## Data set on crystals that contain silicon, with effective hole mass, volume per atom and bulk modulus

This entry records effective hole mass, volume per atom and bulk modulus of 13 crystals that contain silicon. The values were calculated with PBEsol, using Quantum ESPRESSO.

```
crystal        structure  hole mass (mₑ)  volume per atom (Å³)  bulk modulus (GPa)
Na4SiGeO6             Cm            3.71                 13.48                60.6
MgSiO3              C2/m            2.51                  9.17               171.1
TiSiO4              Pmmm            2.00                  9.17               248.8
TiSiN2O               Cc            1.91                 14.10               107.6
HfSiGe2O8           Cmmm            1.72                  9.71               235.7
MgSiN2             I-42d            1.42                 10.62               178.6
Si3SnO8             Immm            1.33                  8.93               256.2
TiSi5N8            F-43m            0.83                  8.74               286.4
TiSiC2            P6_3mc            0.69                 11.54               186.8
Ba3Al3SiGe2H3         R3            0.67                 20.60                51.7
ZnSiN2              P3m1            0.64                 10.42               185.6
MgSiAs2           Pna2_1            0.29                 23.49                62.1
SiGe                R-3m            0.10                 21.30                81.4
```

The highest bulk modulus was found for TiSi5N8, at 286.4 GPa. The lowest bulk modulus was that of Ba3Al3SiGe2H3, at 51.7 GPa. Where the bulk modulus was higher, the volume per atom was mostly smaller. TiSiC2 and MgSiO3 did not fit the tendency. TiSiC2 had the higher bulk modulus, 186.8 GPa against 171.1 GPa, and still the larger volume per atom, 11.54 Å³ against 9.17 Å³. Averaged over the 4 crystals that contain germanium, the bulk modulus was 107.3 GPa. For the rest it was 187.0 GPa.